# Calculated lattice parameter a, density and formation energy of crystals of space group R3 that contain oxygen

For 10 crystals of space group R3 that contain oxygen, the lattice parameter a, density and formation energy were calculated with SevenNet-0, using SevenNet, and are collected in the table below.

```json
[
  {"crystal": "CdCuSn2O6", "a (Å)": 5.47, "density (g/cm³)": 6.71, "formation energy (eV/atom)": -1.271},
  {"crystal": "CsKGeH6O6", "a (Å)": 7.02, "density (g/cm³)": 3.34, "formation energy (eV/atom)": -1.363},
  {"crystal": "Li2NbOsO6", "a (Å)": 5.19, "density (g/cm³)": 6.09, "formation energy (eV/atom)": -1.924},
  {"crystal": "YGa3O6", "a (Å)": 5.25, "density (g/cm³)": 5.89, "formation energy (eV/atom)": -2.240},
  {"crystal": "MgZrCdGeO6", "a (Å)": 5.30, "density (g/cm³)": 5.68, "formation energy (eV/atom)": -2.243},
  {"crystal": "Ti2GaCuO6", "a (Å)": 5.11, "density (g/cm³)": 5.11, "formation energy (eV/atom)": -2.287},
  {"crystal": "Li2Ta3NbAg2O12", "a (Å)": 5.45, "density (g/cm³)": 7.32, "formation energy (eV/atom)": -2.307},
  {"crystal": "Na2Li2Ta3NbO12", "a (Å)": 5.40, "density (g/cm³)": 6.27, "formation energy (eV/atom)": -2.641},
  {"crystal": "BaScNbPbO6", "a (Å)": 5.84, "density (g/cm³)": 6.71, "formation energy (eV/atom)": -2.705},
  {"crystal": "LaY2AlO6", "a (Å)": 5.67, "density (g/cm³)": 5.25, "formation energy (eV/atom)": -3.279}
]
```

Sorting the crystals by lattice parameter a leaves the formation energy without any clear order, so the two appear unrelated in this set. No crystal in the table has a lattice parameter a above that of CsKGeH6O6, which is 7.02 Å, and none has one below that of Ti2GaCuO6, which is 5.11 Å. Although CdCuSn2O6 and Na2Li2Ta3NbO12 are nearly equal in lattice parameter a, 5.47 Å against 5.40 Å, they differ clearly in formation energy, −1.271 eV/atom against −2.641 eV/atom.